For 12 crystals of space group Pmc2_1 I have computed the lattice parameter a, maximum zone-centre phonon frequency without LO shift and isotopically pure lattice thermal conductivity at 300 K with r2SCAN, using the unnamed plane-wave code. The results are collected in the table below.

```
crystal   a (Å)  max. phonon at Γ, no LO shift (cm⁻¹)  lattice thermal conductivity at 300 K, single isotopes (W/(m K))
GaAlN2    3.145                                732.18                                                               145
MgZnO2    3.265                                558.50                                                                36
GaInAsP   4.076                                357.27                                                                26
ZnBeS2    3.600                                575.44                                                                24
ZnBeTe2   4.139                                464.20                                                                18
GaInSbAs  4.286                                227.59                                                                13
MgZnTe2   4.427                                259.98                                                                10
TiGeO4    3.656                                903.64                                                                 9
MgCdTe2   4.610                                253.46                                                                 5
ZrTiO4    3.866                                979.39                                                                 3
HfTiO4    3.860                                986.30                                                                 3
HgCdTe2   4.641                                147.29                                                                 1
```

Of the crystals in the table, HfTiO4 has the highest maximum zone-centre phonon frequency without LO shift, 986.30 cm⁻¹, and HgCdTe2 the lowest, 147.29 cm⁻¹. On the whole, crystals with a larger lattice parameter a have a lower maximum zone-centre phonon frequency without LO shift, although there are exceptions. Consider ZrTiO4 and MgZnO2. The lattice parameter a is 3.866 Å for ZrTiO4 and 3.265 Å for MgZnO2, so ZrTiO4 has the larger lattice parameter a. Its maximum zone-centre phonon frequency without LO shift, however, is higher: 979.39 cm⁻¹, as against 558.50 cm⁻¹. If I take only the 3 crystals that contain titanium, the mean maximum zone-centre phonon frequency without LO shift comes to 956.44 cm⁻¹. The remaining crystals give a mean of 397.32 cm⁻¹.